Calculations with PBEsol, run in VASP 6.6.1, provide the density and volume per atom of the 19 crystals that contain tin listed below. The column for mean atomic mass follows from the formula of each crystal and does not depend on the calculations.

```
crystal       structure  density (g/cm³)  volume per atom (Å³)  mean atomic mass (u)
Sn2Pb2TeSe2S       Pmmm              7.2                  27.9                121.18
In3Cu3Sn2          Pmm2              7.9                  20.4                 96.56
Si21Ge2Sn            Cm              2.9                  20.7                 35.57
Mo2GeSnO8        P4/mmm              7.1                   9.9                 42.60
GeSnPb6            Amm2             10.1                  29.5                179.32
CaSn3Se2S2       P4/mmm              5.2                  24.9                 77.28
Lu2MgSnO6        P4/mmm              8.3                  11.8                 58.89
Ti6InSn            Pm-3              6.2                  17.4                 65.09
Cs2Sn2I3Br3        Cmmm              4.4                  42.4                112.37
GeSnBi2Te5           Cm              7.1                  32.4                138.59
BaCaHfSnO6          I-4              7.1                  13.4                 57.06
SiSnSe4          P2_1/c              5.5                  23.1                 77.11
MgSnSe2            R-3m              5.3                  23.6                 75.24
Al8Sn3C3           C2/m              4.2                  17.3                 43.43
Cs2SnPbBr6       P4/mmm              4.5                  39.5                107.12
SiSn               C2/m              4.5                  26.9                 73.40
Si2Ge9Sn           P3m1              5.0                  23.1                 69.05
SnO2               Pa-3              7.5                  11.2                 50.24
CdCu2SnTe4        I-42m              6.1                  29.5                108.58
```

The volume per atom ranges from 9.9 Å³ for Mo2GeSnO8 to 42.4 Å³ for Cs2Sn2I3Br3. A larger volume per atom is usually accompanied by a higher mean atomic mass in this table. Not every crystal fits. Si21Ge2Sn has a larger volume per atom than Lu2MgSnO6 (20.7 Å³ against 11.8 Å³), but a lower mean atomic mass (35.57 u against 58.89 u). A further counterexample is provided by SiSn and In3Cu3Sn2. Although the volume per atom of SiSn is larger (26.9 Å³ against 20.4 Å³), its mean atomic mass is lower, at 73.40 u as opposed to 96.56 u for In3Cu3Sn2. For In3Cu3Sn2 the volume per atom is 20.4 Å³ and for Si21Ge2Sn it is 20.7 Å³, nearly the same value, but the mean atomic mass is 96.56 u for the former and 35.57 u for the latter.

Whether each of these crystals can actually be made is not settled by such calculations, and some are known only on paper.